Listed below are 9 films that contain lead together with their density of states near the Fermi level, surface energy and work function, as obtained from calculations with r2SCAN in VASP.

```
crystal         crystal structure    film  DOS within 0.2 eV of the Fermi level (states/eV per atom)  surface energy (J/m²)  work function (eV)
Ti3Pb(0001)              P6_3/mmc   9.5 Å                                                       1.43                    1.5               4.240
GePb3C2(11-20)               P3m1   7.8 Å                                                       0.35                    0.6               4.200
SiSn2Pb(010)               P2_1/m   4.4 Å                                                       0.43                    0.5               4.170
RhPb(10-10)                P6/mmm  16.4 Å                                                       0.49                    1.1               4.068
RhPb2(101)                 I4/mcm   6.6 Å                                                       0.53                    0.6               3.998
Lu2Pd2Pb(100)              P4/mbm   3.8 Å                                                       0.60                    1.3               3.710
Mg2Pb(10-10)            CdI2 type   5.9 Å                                                       0.35                    0.5               3.482
ThPb(11-20)                  R-3m   5.2 Å                                                       0.89                    0.9               3.236
BaPb3(0001)                  R-3m  22.9 Å                                                       0.45                    0.4               3.018
```

In general, the surface energy is higher where the density of states near the Fermi level is higher. A counterexample is provided by BaPb3(0001) and GePb3C2(11-20). The former has the higher density of states near the Fermi level, 0.45 states/eV per atom as opposed to 0.35 states/eV per atom, but the lower surface energy, 0.4 J/m² as opposed to 0.6 J/m².